**The formation energy and mean nearest-neighbour distance of crystals that contain calcium**

Calculations with PET-MAD-S 1.6+D3(BJ) in UPET 0.3.1 provided the formation energy and mean nearest-neighbour distance of 6 crystals that contain calcium, which are listed in the table below. Unlike the other columns, the mean atomic mass is obtained from the formula rather than from the calculations.

```
crystal,structure,mean atomic mass (u),formation energy (eV/atom),mean nearest-neighbour distance (Å)
Rb2Ca2BrCl5,Cmmm,51,-2.595,2.8785
Cs2Ca2Br3Cl3,Pmm2,69,-2.564,2.9495
Ca3PbI8,P-3m1,112,-1.840,3.1406
SrCaNCl,R3m,44,-1.835,2.6189
Na2CaH2Cl2,P4/mmm,23,-1.309,2.5143
Ca2HN,P-3m1,24,-0.910,2.4476
```

The highest formation energy in the table belongs to Ca2HN (-0.910 eV/atom), the lowest to Rb2Ca2BrCl5 (-2.595 eV/atom). A crystal with a larger mean nearest-neighbour distance usually has a lower formation energy, with some exceptions. The comparison of Ca3PbI8 with Rb2Ca2BrCl5 departs from the trend: the mean nearest-neighbour distance is 3.1406 Å for Ca3PbI8 and 2.8785 Å for Rb2Ca2BrCl5, but the formation energy is -1.840 eV/atom and -2.595 eV/atom, so Ca3PbI8 has the higher value.